## Density of states near the Fermi level and maximum atomic spin moment calculated for crystals that contain vanadium

We calculated the density of states near the Fermi level and maximum atomic spin moment of 7 crystals that contain vanadium with PBE+D3(BJ), using VASP 6.6.1, and collect the results in the table below. The mean atomic mass is included for reference and is fixed by the formula, independent of the calculations.

| crystal | DOS within 0.2 eV of the Fermi level (states/eV per atom) | mean atomic mass (u) | max. spin moment of an atom (μB) |
|---|---|---|---|
| ScVI6 (P-31m) | 0.769 | 107.2 | 1.9 |
| HfVS4 (P2/m) | 0.458 | 59.6 | 1.0 |
| Hf2VSe2S4 (Cm) | 0.474 | 77.1 | 1.1 |
| VSbI4Cl4 (Pmmm) | 0.386 | 82.2 | 1.0 |
| VSbCl8 (Cmmm) | 0.432 | 45.6 | 0.4 |
| VCoSe2S2 (P-6m2) | 0.558 | 55.3 | 0.8 |
| Ti2VSe4S2 (P3m1) | 0.362 | 58.5 | 1.0 |

Of all entries, the maximum atomic spin moment is largest for ScVI6, at 1.9 μB, and smallest for VSbCl8, at 0.4 μB. The mean atomic mass and the maximum atomic spin moment are positively correlated: where the mean atomic mass is higher, the maximum atomic spin moment is usually larger too. Comparing VSbI4Cl4 and Hf2VSe2S4 shows a deviation from this behaviour, since VSbI4Cl4 combines a higher mean atomic mass (82.2 u against 77.1 u) with a maximum atomic spin moment that is smaller (1.0 μB against 1.1 μB).

These results do not indicate whether each crystal can be prepared, and some of the structures exist only on paper.